Density, volume per atom and elastic constant C12 of crystals of two elements

For 7 crystals of two elements, the density, volume per atom and elastic constant C12 are given in the following table. The values were obtained from calculations with PW91 in SIESTA 5.4.2.

| crystal | structure | density (g/cm³) | volume per atom (Å³) | C12 (GPa) |
|---|---|---|---|---|
| Li3P | Fm-3m | 1.6 | 13.48 | 33.2 |
| CdSe | wurtzite | 5.4 | 29.27 | 45.2 |
| InP | zinc blende | 4.5 | 26.79 | 45.7 |
| MgAg | CsCl type | 6.0 | 18.36 | 57.6 |
| CdO | rock salt | 7.9 | 13.58 | 96.8 |
| Cu3Pt | Cu3Au type | 12.4 | 12.94 | 142.4 |
| Mo3Si | Pm-3n | 8.8 | 14.91 | 142.6 |

The elastic constant C12 ranges from 33.2 GPa for Li3P to 142.6 GPa for Mo3Si. When the crystals are compared in pairs, the one with the higher elastic constant C12 usually also has the higher density. Not all crystals follow the trend, as InP and CdSe show. The elastic constant C12 is higher for InP (45.7 GPa versus 45.2 GPa), but the density of InP, 4.5 g/cm³, is lower than that of CdSe, 5.4 g/cm³.